I used the unnamed code with r2SCAN to calculate the maximum gap near the Fermi level and maximum atomic spin moment of 11 point defects in crystals that contain oxygen. The table collects the results. Before the calculations, the crystal structures had been relaxed with PBEsol.

```
crystal    crystal structure                                      defect  max. gap near the Fermi level (eV)  max. spin moment of an atom (μB)
YNbO4                   P2/c                                     12.5% N                                 1.8                               0.5
SiGeN2O                 P2_1                  Al-doped, cell of 30 atoms                                 4.1                               0.2
BaZrO3              P6_3/mmc                   N-doped, cell of 30 atoms                                 1.4                               0.7
GaCuW2O8                  P2                   N-doped, cell of 24 atoms                                 0.8                               0.5
ScZnAlO4                 R3m                Al vacancy, cell of 27 atoms                                 3.7                               0.3
MgTa2O6               Pmn2_1                Mg vacancy, cell of 35 atoms                                 3.5                               0.3
CdSO4                 Pmn2_1                   N-doped, cell of 24 atoms                                 2.0                               0.5
YScSiO5                   C2  middle pair of F dopants, cell of 32 atoms                                 4.5                               0.3
LaSc2RuO6                 R3                   N-doped, cell of 40 atoms                                 0.7                               0.9
MgZnO2                Pmc2_1                  Ag-doped, cell of 32 atoms                                 2.0                               0.3
HfTi3O8                 C222                   V-doped, cell of 36 atoms                                 1.8                               0.8
```

As a rule, the maximum gap near the Fermi level falls as the maximum atomic spin moment rises in this table, though not in every case. The tendency does not hold for V-doped HfTi3O8 and N-doped GaCuW2O8. The maximum atomic spin moment of V-doped HfTi3O8 is larger (0.8 μB against 0.5 μB), but its maximum gap near the Fermi level (1.8 eV) is larger than that of N-doped GaCuW2O8 (0.8 eV). The maximum gap near the Fermi level ranges from 0.7 eV for N-doped LaSc2RuO6 to 4.5 eV for YScSiO5 (middle pair of F dopants).